**Computed values of maximum atomic spin moment, density of states near the Fermi level and work function for films with (110) faces**

For 7 films with (110) faces, the table gives the maximum atomic spin moment, density of states near the Fermi level and work function as calculated with PBEsol in VASP.

| crystal | crystal structure | film | max. spin moment of an atom (μB) | DOS within 0.2 eV of the Fermi level (states/eV per atom) | work function (eV) |
|---|---|---|---|---|---|
| Ti5Al3Rh2(110) | – | 10 Å, Rh at the surface | 0.772 | 1.030 | 4.03 |
| CoRu2Sn(110) | Heusler | 4.3 Å | 1.501 | 1.618 | 4.65 |
| TiFeSb(110) | half-Heusler | 8.3 Å | 1.700 | 0.818 | 4.16 |
| FeNi2(110) | I4/mmm | 7.0 Å | 2.958 | 1.079 | 4.77 |
| FeCoPd(110) | I4mm | 9.7 Å | 2.979 | 1.068 | 4.78 |
| MnAlCo2(110) | – | 10 Å, Al at the surface | 3.028 | 0.886 | 4.80 |
| MnBe2Co(110) | Heusler | 5.6 Å | 3.100 | 0.677 | 4.98 |

In most cases, where the work function is larger, the maximum atomic spin moment is larger too. CoRu2Sn(110) and TiFeSb(110) depart from this pattern. The work function is larger for CoRu2Sn(110) (4.65 eV) than for TiFeSb(110) (4.16 eV), yet the maximum atomic spin moment of CoRu2Sn(110), at 1.501 μB, is smaller than the 1.700 μB found for TiFeSb(110). Of the crystals in the table, MnBe2Co(110) has the largest maximum atomic spin moment, 3.100 μB, and Ti5Al3Rh2(110) the smallest maximum atomic spin moment, 0.772 μB. A mean maximum atomic spin moment of 2.652 μB is found for the 4 crystals that contain cobalt, compared with 1.810 μB for the rest.